**Maximum shift of a host atom and outward shift of the neighbours of point defects in crystals that contain germanium from calculation**

The table below gives the maximum shift of a host atom and outward shift of the neighbours for 12 point defects in crystals that contain germanium. All values were obtained from GFN1-xTB calculations carried out in tblite.

```
crystal    crystal structure                                                                              defect  max. shift of a host atom (Å)  mean outward shift of neighbours (Å)
SiGe4Sn                   Cm                                   Sn-on-Ge antisite (site 8 of 8), cell of 36 atoms                          0.152                                  0.14
Ge7Sn                   Pmm2                                   Sn-on-Ge antisite (site 1 of 7), cell of 32 atoms                          0.150                                  0.13
Si5Ge3Sn4                 Cm                                   Ge-on-Si antisite (site 2 of 5), cell of 36 atoms                          0.051                                  0.03
Si3Ge5                  P3m1                                   Ge-on-Si antisite (site 1 of 3), cell of 32 atoms                          0.030                                  0.03
SiGe7                     Cm                                          Ge vacancy (site 5 of 7), cell of 31 atoms                          0.162                                 -0.06
SiGe3                   P3m1                                          Si vacancy (site 1 of 3), cell of 35 atoms                          0.226                                 -0.06
Si5Ge3                    Cm                                          Si vacancy (site 4 of 5), cell of 31 atoms                          0.183                                 -0.10
Si3Ge4Sn                Pmm2                                                 Si-on-Sn antisite, cell of 32 atoms                          0.178                                 -0.17
Si5Ge5Sn2                 Cm                                   Si-on-Sn antisite (site 2 of 2), cell of 36 atoms                          0.195                                 -0.18
Ge                  P6_3/mmc  Ge vacancy (site 1 of 2), −3% biaxial strain in the (0001) plane, cell of 31 atoms                          0.252                                 -0.23
Si2Ge                   C2/m                 Ge vacancy, −3% biaxial strain in the (001) plane, cell of 35 atoms                          0.547                                 -0.38
Si14GeSn                Amm2                                          Si vacancy (site 1 of 7), cell of 31 atoms                          1.238                                 -0.41
```

Values of the outward shift of the neighbours span the interval between -0.41 Å, found for the Si vacancy in Si14GeSn, and 0.14 Å, found for the Sn-on-Ge antisite in SiGe4Sn. The outward shift of the neighbours and the maximum shift of a host atom are inversely correlated: where the outward shift of the neighbours is larger, the maximum shift of a host atom is usually smaller. This trend is not without exceptions. The Sn-on-Ge antisite in SiGe4Sn has a larger outward shift of the neighbours than the Ge-on-Si antisite in Si3Ge5 (0.14 Å against 0.03 Å), yet its maximum shift of a host atom is larger (0.152 Å against 0.030 Å).